## A comparison of crystals of space group P3m1 that contain phosphorus by maximum zone-centre phonon frequency without LO shift, density and lattice parameter a

I used the unnamed code with r2SCAN to calculate the maximum zone-centre phonon frequency without LO shift, density and lattice parameter a for 15 crystals of space group P3m1 that contain phosphorus. The table gives the values I obtained. The column with the mean atomic mass only depends on the formula, so it is not a calculated result.

| crystal | mean atomic mass (u) | max. phonon at Γ, no LO shift (cm⁻¹) | density (g/cm³) | a (Å) |
|---|---|---|---|---|
| GaBP2 | 35.62 | 740.8 | 3.7 | 3.51 |
| Al2Ga4P3N3 | 38.98 | 731.2 | 4.3 | 3.49 |
| Al2In4PN5 | 51.19 | 727.8 | 5.5 | 3.52 |
| InBP2 | 46.89 | 711.3 | 4.3 | 3.65 |
| Al2PN | 24.74 | 661.0 | 2.7 | 3.47 |
| Ga6AsPN4 | 48.36 | 657.6 | 5.6 | 3.42 |
| AlGa2InP4 | 50.64 | 448.8 | 3.9 | 3.92 |
| Al6SbAs4P | 51.19 | 435.8 | 3.6 | 4.04 |
| Al2In4Sb5P | 96.08 | 407.6 | 5.0 | 4.46 |
| Ga8As7P | 69.58 | 367.0 | 5.2 | 3.97 |
| Ga6SbAs4P | 72.56 | 354.0 | 5.2 | 4.02 |
| AlInSbP | 73.63 | 333.8 | 4.5 | 4.22 |
| GaInSbP | 84.32 | 311.9 | 5.1 | 4.23 |
| In6SbAs4P | 95.11 | 309.8 | 5.4 | 4.34 |
| In6Sb3As2P | 102.92 | 301.7 | 5.5 | 4.45 |

Crystals with a higher mean atomic mass mostly have a lower maximum zone-centre phonon frequency without LO shift, though this is a tendency and not a strict rule. I noticed at least one case that does not fit. With 96.08 u, the mean atomic mass of Al2In4Sb5P is higher than the 73.63 u of AlInSbP, but the maximum zone-centre phonon frequency without LO shift of Al2In4Sb5P is higher, at 407.6 cm⁻¹ against 333.8 cm⁻¹.